The table lists the Young's modulus, maximum zone-centre phonon frequency without LO shift, Debye temperature and elastic constant C12 of 8 crystals that contain cobalt, calculated with PET-OMat-S in UPET.

```
crystal	structure	Young's modulus (GPa)	max. phonon at Γ, no LO shift (cm⁻¹)	elastic Debye temperature (K)	C12 (GPa)
HfCoF6	Fm-3m	85	655.24	353	30.6
TiNbCoSi2	I-4m2	181	544.56	468	117.2
V2MnCoSb2	R3m	155	293.42	365	76.7
TiCo3	Cu3Au type	207	288.87	460	152.4
ZnCo	NiAs type	130	266.62	348	128.1
Co4NiRh	P3m1	260	264.55	482	112.8
Co4Ni3W	P-4m2	260	250.14	450	163.1
FeCo2Sn	Heusler	124	221.68	317	141.6
```

Highest value of maximum zone-centre phonon frequency without LO shift: HfCoF6, 655.24 cm⁻¹. Lowest value: FeCo2Sn, 221.68 cm⁻¹. A higher maximum zone-centre phonon frequency without LO shift generally goes with a lower elastic constant C12. An exception: TiCo3, with a higher maximum zone-centre phonon frequency without LO shift than Co4NiRh (288.87 cm⁻¹ against 264.55 cm⁻¹), has an elastic constant C12 of 152.4 GPa, which is higher than the 112.8 GPa of Co4NiRh. With maximum zone-centre phonon frequency without LO shift values of 293.42 cm⁻¹ and 288.87 cm⁻¹, V2MnCoSb2 and TiCo3 are nearly alike in this respect, yet their elastic constant C12 is 76.7 GPa and 152.4 GPa, respectively.